We report the distance to the site's neighbours, change in volume per atom and maximum gap near the Fermi level of 15 point defects in crystals that contain zirconium. The values were obtained from LDA calculations in VASP.

| crystal | crystal structure | defect | mean distance to neighbours (Å) | change in volume (%) | max. gap near the Fermi level (eV) |
|---|---|---|---|---|---|
| ZrSnS4 | Imma | Se-doped, cell of 24 atoms | 2.7055 | 0.61 | 0.20 |
| Zr3HfO8 | Pmm2 | F-doped, cell of 24 atoms | 2.4132 | 0.04 | 3.90 |
| CaZrO3 | P3m1 | Lu-doped, +2% biaxial strain in the (0001) plane, cell of 30 atoms | 2.1418 | 0.71 | 3.45 |
| Zr2SiGeO8 | I-4 | V-doped, cell of 24 atoms | 2.0886 | -3.26 | 1.67 |
| ZrGeO4 | I-4m2 | Sc-doped, cell of 30 atoms | 2.0743 | -0.73 | 3.25 |
| ZrTi2Pb3O9 | Pmm2 | N-doped, cell of 30 atoms | 2.0679 | 1.17 | 1.44 |
| BaZrO3 | cubic perovskite | Hf-doped, cell of 40 atoms | 2.0660 | -0.30 | 3.15 |
| ZrO2 | P2_1/c | Ti-doped, cell of 24 atoms | 2.0657 | -1.99 | 3.02 |
| ZrSO | P2_13 | 25% N | 2.0625 | 0.24 | 2.18 |
| ZrHfTi2O8 | Cmm2 | N-doped, cell of 24 atoms | 2.0441 | 0.85 | 2.00 |
| SrZrO3 | cubic perovskite | Ta-doped, cell of 40 atoms | 1.9885 | -1.00 | 3.13 |
| Ba3ZrHf2O9 | P4/mmm | V-doped, cell of 30 atoms | 1.9603 | -2.71 | 1.50 |
| ZrTiPb2O6 | P4mm | V-doped, cell of 40 atoms | 1.9506 | -0.53 | 1.09 |
| ZrSnO4 | Cmmm | Al-doped, cell of 24 atoms | 1.9460 | -2.75 | 2.35 |
| ZrTi3O8 | Pm | 6.25% F | 1.9322 | 0.81 | 3.20 |

- The largest distance to the site's neighbours in the table belongs to Se-doped ZrSnS4, at 2.7055 Å, and the smallest distance to the site's neighbours to ZrTi3O8 with 6.25% F, at 1.9322 Å.
- For these crystals, knowing the distance to the site's neighbours says little about the change in volume per atom.
- With distance to the site's neighbours values of 1.9603 Å and 1.9506 Å, V-doped Ba3ZrHf2O9 and V-doped ZrTiPb2O6 are close in distance to the site's neighbours. Their change in volume per atom values, -2.71 % and -0.53 %, are clearly apart.